### The maximum atomic spin moment and formation energy of crystals that contain fluorine from calculation

Listed in the table are the maximum atomic spin moment and formation energy of 18 crystals that contain fluorine, computed with PBE+U using the VASP code.

| crystal | max. spin moment of an atom (μB) | formation energy (eV/atom) |
|---|---|---|
| Eu7BrClF12 (P-6) | 6.7 | −3.92 |
| LiVMnF6 (P321) | 4.7 | −3.16 |
| MnCrAg2F7 (Imma) | 4.7 | −2.38 |
| NaFe3O2F6 (P2_1/c) | 4.3 | −2.46 |
| RbFePbF5 (Imma) | 4.2 | −2.63 |
| VMnO3F (Cmcm) | 3.9 | −2.38 |
| NaMnPbF6 (P321) | 3.9 | −2.79 |
| BaSr2MnF10 (Cmcm) | 3.3 | −3.48 |
| SrCaCr2F10 (I4/mmm) | 2.9 | −3.32 |
| MgCo5F12 (Cmmm) | 2.8 | −2.62 |
| K2Co3SnF12 (R-3m) | 2.8 | −2.65 |
| BaSrCo2F8 (P2_1/m) | 2.8 | −3.27 |
| K4CoPd3F12 (P-1) | 2.7 | −2.25 |
| NaCdNiF6 (P-31c) | 2.3 | −2.37 |
| CsRb2Ni2F9 (P6_3/mmc) | 2.3 | −2.46 |
| CsRb2CrF7 (P4/mbm) | 2.0 | −2.97 |
| NaSrV2F11 (I4/m) | 1.0 | −3.17 |
| SrVF6 (Cmme) | 1.0 | −3.40 |

Averaged over the 5 crystals that contain strontium, the maximum atomic spin moment is 2.2 μB. For the remaining crystals the average is 3.6 μB. There is no obvious tendency connecting maximum atomic spin moment and formation energy in this table, so one cannot be used to guess the other. Not every crystal in this list is necessarily one that can be made. Calculations of this kind cannot settle that question, and some of the crystals exist only on paper.